### Calculated lattice parameter c and volume per atom of crystals of space group P2_12_12 that contain oxygen

For 6 crystals of space group P2_12_12 that contain oxygen, the lattice parameter c and volume per atom were calculated with rigid-ion Morse in LAMMPS and are given in the table.

```
crystal  c (Å)  volume per atom (Å³)
SiGeO4    5.28                   8.9
SnSiO4    5.34                  10.1
ZrSiO4    5.37                  10.5
GeSnO4    5.50                  10.6
ZrGeO4    5.54                  11.0
ZrTiO4    5.64                  11.5
```

Volume per atom ranges from 8.9 Å³ for SiGeO4 to 11.5 Å³ for ZrTiO4. Sorted by lattice parameter c, the crystals stand in exactly the same order as sorted by volume per atom. For the 3 crystals that contain silicon, the mean volume per atom is 9.8 Å³, against 11.0 Å³ for the others.